This table covers 20 films that contain yttrium. The ionisation energy, electron affinity and minimum direct gap shown for each were computed with HSE06@PBE, and the runs were done in GPAW 26.7.0. The crystal structures were relaxed beforehand with r2SCAN.

```json
[
  {"crystal": "LuYO3(11-20)", "crystal structure": "P3m1", "film": "5.5 Å", "ionisation energy (eV)": 5.24, "electron affinity (eV)": 1.516, "minimum direct gap (eV)": 3.9},
  {"crystal": "CsYHgSe3(110)", "crystal structure": "Cmcm", "film": "8.1 Å", "ionisation energy (eV)": 5.77, "electron affinity (eV)": 2.697, "minimum direct gap (eV)": 3.1},
  {"crystal": "NaYS2(11-20)", "crystal structure": "R-3m", "film": "8.0 Å", "ionisation energy (eV)": 5.68, "electron affinity (eV)": 2.097, "minimum direct gap (eV)": 3.6},
  {"crystal": "YAsO4(110)", "crystal structure": "I4_1/amd", "film": "10.0 Å", "ionisation energy (eV)": 8.91, "electron affinity (eV)": 3.371, "minimum direct gap (eV)": 5.5},
  {"crystal": "YGaIn2N4(010)", "crystal structure": "Cm", "film": "8.9 Å", "ionisation energy (eV)": 5.13, "electron affinity (eV)": 3.564, "minimum direct gap (eV)": 1.6},
  {"crystal": "YN(001)", "crystal structure": "rock salt", "film": "14.6 Å", "ionisation energy (eV)": 3.94, "electron affinity (eV)": 2.617, "minimum direct gap (eV)": 1.3},
  {"crystal": "LaYO3(10-10)", "crystal structure": "R32", "film": "3.5 Å", "ionisation energy (eV)": 6.05, "electron affinity (eV)": 1.472, "minimum direct gap (eV)": 4.8},
  {"crystal": "YClO(100)", "crystal structure": "P4/nmm", "film": "9.7 Å", "ionisation energy (eV)": 7.06, "electron affinity (eV)": 1.330, "minimum direct gap (eV)": 6.0},
  {"crystal": "YAuO2(10-10)", "crystal structure": "P6_3/mmc", "film": "9.2 Å", "ionisation energy (eV)": 5.83, "electron affinity (eV)": 2.443, "minimum direct gap (eV)": 3.5},
  {"crystal": "YAuSn(110)", "crystal structure": "half-Heusler", "film": "4.7 Å", "ionisation energy (eV)": 3.81, "electron affinity (eV)": 3.179, "minimum direct gap (eV)": 0.7},
  {"crystal": "YAl2N3(100)", "crystal structure": "P2_1/m", "film": "11.1 Å", "ionisation energy (eV)": 3.57, "electron affinity (eV)": 2.837, "minimum direct gap (eV)": 0.8},
  {"crystal": "Ba2YNbO6(110)", "crystal structure": "Fm-3m", "film": "12.0 Å", "ionisation energy (eV)": 6.38, "electron affinity (eV)": 2.467, "minimum direct gap (eV)": 3.9},
  {"crystal": "KYS2(11-20)", "crystal structure": "R-3m", "film": "6.1 Å", "ionisation energy (eV)": 4.96, "electron affinity (eV)": 1.912, "minimum direct gap (eV)": 3.0},
  {"crystal": "Y2Si2O7(010)", "crystal structure": "P2_1/c", "film": "5.4 Å", "ionisation energy (eV)": 7.42, "electron affinity (eV)": 2.016, "minimum direct gap (eV)": 5.4},
  {"crystal": "YTlS2(11-20)", "crystal structure": "R-3m", "film": "5.9 Å", "ionisation energy (eV)": 4.72, "electron affinity (eV)": 2.849, "minimum direct gap (eV)": 2.1},
  {"crystal": "YTeCl(11-20)", "crystal structure": "P6_3mc", "film": "4.2 Å", "ionisation energy (eV)": 6.15, "electron affinity (eV)": 3.223, "minimum direct gap (eV)": 2.9},
  {"crystal": "YNbO4(010)", "crystal structure": "C2/c", "film": "5.5 Å", "ionisation energy (eV)": 8.33, "electron affinity (eV)": 2.380, "minimum direct gap (eV)": 5.9},
  {"crystal": "YOF(100)", "crystal structure": "P4/nmm", "film": "7.6 Å", "ionisation energy (eV)": 6.56, "electron affinity (eV)": 1.098, "minimum direct gap (eV)": 5.9},
  {"crystal": "RbYS2(11-20)", "crystal structure": "R-3m", "film": "8.2 Å", "ionisation energy (eV)": 5.19, "electron affinity (eV)": 1.582, "minimum direct gap (eV)": 3.6},
  {"crystal": "Y2HfO5(001)", "crystal structure": "Cmcm", "film": "5.4 Å", "ionisation energy (eV)": 5.19, "electron affinity (eV)": 1.261, "minimum direct gap (eV)": 4.2}
]
```

The minimum direct gap is largest for YClO(100), with 6.0 eV, and smallest for YAuSn(110), with 0.7 eV. Crystals with a higher ionisation energy mostly have a larger minimum direct gap as well, though the trend is not strict. Compare YTeCl(11-20) and Y2HfO5(001). The ionisation energy is higher for YTeCl(11-20) (6.15 eV against 5.19 eV), but the minimum direct gap of YTeCl(11-20) is smaller (2.9 eV against 4.2 eV), contrary to the trend. The 3 crystals that contain nitrogen have a mean minimum direct gap of 1.2 eV, and the others one of 4.0 eV. The ionisation energy of YGaIn2N4(010) (5.13 eV) is close to that of Y2HfO5(001) (5.19 eV), yet their minimum direct gap differs clearly, at 1.6 eV and 4.2 eV.